# Minimum optical phonon frequency, effective hole mass and density across crystals that contain sulfur

This entry collects the minimum optical phonon frequency, effective hole mass and density of 6 crystals that contain sulfur. All values come from r2SCAN+rVV10 calculations run in the unnamed code.

\begin{tabular}{lrrrr}
\hline
crystal & structure & min. optical phonon at Γ (cm⁻¹) & hole mass (mₑ) & density (g/cm³) \\
\hline
MoS2 & P6\_3/mmc & 31 & 0.743 & 4.9 \\
W3MoS8 & P-6m2 & 18 & 0.705 & 6.9 \\
WS2 & P6\_3/mmc & 25 & 0.656 & 7.6 \\
ZnPbS2 & P6\_3mc & 24 & 0.617 & 5.9 \\
LaBiS2O & P4/nmm & -79 & 0.240 & 6.3 \\
GaInS2 & P6\_3mc & 22 & 0.394 & 4.3 \\
\hline
\end{tabular}

At 7.6 g/cm³, the density of WS2 is the highest listed, whereas that of GaInS2, at 4.3 g/cm³, is the lowest. Across these crystals, knowing the minimum optical phonon frequency says little about the density. The negative frequencies in the table should be read as imaginary ones. They show that the structure, in the form considered here, is not stable.